Values of band gap and electron affinity for a set of films with (100) faces

We look at 14 films with (100) faces in this table. The columns hold the band gap and electron affinity. Every value was calculated with VASP using r2SCAN.

```
crystal,crystal structure,film,band gap (eV),electron affinity (eV)
ScTaO4(100),I-4m2,7.8 Å,4.0,3.369
ThSeO(100),P4/nmm,4.0 Å,3.2,3.101
HfNbNO3(100),P2_1,5.0 Å,2.7,4.523
SiGe2(100),Imma,"4.0 Å, H-capped",2.4,2.713
ZnCd2S3(100),C2,6.0 Å,2.4,3.848
SnO2(100),Pbcn,4.7 Å,1.9,6.388
ZrSeO(100),P4/nmm,9.1 Å,1.4,4.104
GaInAs2(100),Pmn2_1,12.4 Å,1.2,3.973
In5As4P(100),I-4m2,8.6 Å,1.2,3.969
ZrSe2(100),Pca2_1,6.7 Å,1.1,3.355
SiGe3(100),C2/m,"13.0 Å, H-capped",1.0,3.586
In5Sb2As3(100),I-4m2,8.9 Å,0.9,3.944
In2CuAsSe2(100),I-4m2,4.2 Å,0.7,4.152
YScN2(100),P4/nmm,8.4 Å,0.2,2.569
```

In this table, knowing the band gap of a crystal tells you little about its electron affinity. The two are not clearly linked.